Calculated mean nearest-neighbour distances in crystals that contain phosphorus

Calculations with PET-OMAD-S+D3(BJ) in UPET 0.3.1 gave mean nearest-neighbour distances for 6 crystals that contain phosphorus. The table collects the results. Mean atomic masses come from the chemical formula alone.

```
crystal	structure	mean atomic mass (u)	mean nearest-neighbour distance (Å)
GaInP2	Aem2	62	2.38
NaSnP	P6_3mc	58	2.68
GaInP2	I-42d	62	2.38
B4PN3	R-3m	15	1.51
GaBPN	P-6m2	31	1.84
Al4AsP3	Pm	34	2.36
```

Crystals with a larger mean nearest-neighbour distance mostly have a higher mean atomic mass as well. The rule has exceptions. The tendency fails for NaSnP and GaInP2 (Aem2). The mean nearest-neighbour distance is 2.68 Å for NaSnP and 2.38 Å for GaInP2 (Aem2). The mean atomic mass is 58 u for NaSnP and 62 u for GaInP2 (Aem2), so that of NaSnP is lower. For GaInP2 (I-42d) the mean nearest-neighbour distance is 2.38 Å, close to the 2.36 Å of Al4AsP3. The mean atomic mass of GaInP2 (I-42d), 62 u, differs clearly from the 34 u of Al4AsP3.